## Table of density and volume per atom for crystals of three elements

The following table gives calculated values for 14 crystals of three elements: the density and volume per atom, obtained with PET-OMat-S in UPET. Note on the mass column: these values follow from the formulas and are not calculated results.

<table>
<tr><th>crystal</th><th>density (g/cm³)</th><th>mean atomic mass (u)</th><th>volume per atom (Å³)</th></tr>
<tr><td>Al2NiCu (Heusler)</td><td>5.8</td><td>44</td><td>12.517</td></tr>
<tr><td>In2Hg3Pt3 (Pm)</td><td>13.7</td><td>177</td><td>21.413</td></tr>
<tr><td>Pb6Se5S (C2/m)</td><td>7.8</td><td>139</td><td>29.532</td></tr>
<tr><td>In2Ni3Sn2 (C2/m)</td><td>8.4</td><td>92</td><td>18.192</td></tr>
<tr><td>InPd4Bi (P-6m2)</td><td>11.5</td><td>125</td><td>18.067</td></tr>
<tr><td>Ta3SbO10 (Pmm2)</td><td>7.6</td><td>59</td><td>12.810</td></tr>
<tr><td>La3LuS4 (Pm-3m)</td><td>6.2</td><td>90</td><td>24.075</td></tr>
<tr><td>VMoGe4 (Pmc2_1)</td><td>7.7</td><td>73</td><td>15.805</td></tr>
<tr><td>Al5GaP6 (C2/m)</td><td>3.3</td><td>33</td><td>16.339</td></tr>
<tr><td>ZnCd4Se5 (I-4m2)</td><td>5.3</td><td>91</td><td>28.564</td></tr>
<tr><td>DyH3O3 (P6_3/m)</td><td>5.8</td><td>31</td><td>8.780</td></tr>
<tr><td>Y5GaN6 (P-6m2)</td><td>5.0</td><td>50</td><td>16.496</td></tr>
<tr><td>TiCo6Ge6 (P6/mmm)</td><td>8.2</td><td>64</td><td>12.973</td></tr>
<tr><td>HfSi3C4 (P3m1)</td><td>5.4</td><td>39</td><td>11.879</td></tr>
</table>

The highest density belongs to In2Hg3Pt3, at 13.7 g/cm³. The lowest density belongs to Al5GaP6, at 3.3 g/cm³. There is a general trend in the table. When the density is higher, the mean atomic mass is in most cases higher as well. The trend does not hold for Ta3SbO10 and ZnCd4Se5. Although Ta3SbO10 has the higher density, 7.6 g/cm³ compared with 5.3 g/cm³, its mean atomic mass of 59 u is lower than that of ZnCd4Se5, 91 u. For ZnCd4Se5 the lower density follows from the space its atoms occupy. Each atom has 28.564 Å³, while in Ta3SbO10 each has 12.810 Å³, and this outweighs the heavier atoms of ZnCd4Se5. The density of Pb6Se5S (7.8 g/cm³) is close to that of VMoGe4 (7.7 g/cm³). Their mean atomic mass, however, differs clearly, at 139 u against 73 u. Averaged over the 3 crystals that contain indium, the density comes to 11.2 g/cm³, compared with 6.2 g/cm³ for the rest.